## Calculated density of states near the Fermi level, lattice parameter a and density of crystals of the CsCl type

The table below lists the density of states near the Fermi level, lattice parameter a and density of 7 crystals of the CsCl type, all calculated with PBE+D3 in VASP 6.6.1.

```
crystal  DOS within 0.2 eV of the Fermi level (states/eV per atom)  a (Å)  density (g/cm³)
LaZn                                                          1.02   3.71             6.66
InAu                                                          0.44   3.46            12.49
LaMg                                                          1.01   3.90             4.56
LiPb                                                          0.34   3.51             8.21
ZnAu                                                          0.24   3.17            13.73
LaAg                                                          1.10   3.79             7.50
LaHg                                                          1.41   3.86             9.81
```

Crystals with a larger lattice parameter a tend to have a higher density of states near the Fermi level as well, though not necessarily without exceptions. LaMg and LaAg run against this pattern. LaMg has the larger lattice parameter a (3.90 Å vs. 3.79 Å), and still its density of states near the Fermi level, 1.01 states/eV per atom, is lower than the 1.10 states/eV per atom found for LaAg. At the top end of the density of states near the Fermi level values sits LaHg with 1.41 states/eV per atom. At the bottom end is ZnAu with 0.24 states/eV per atom.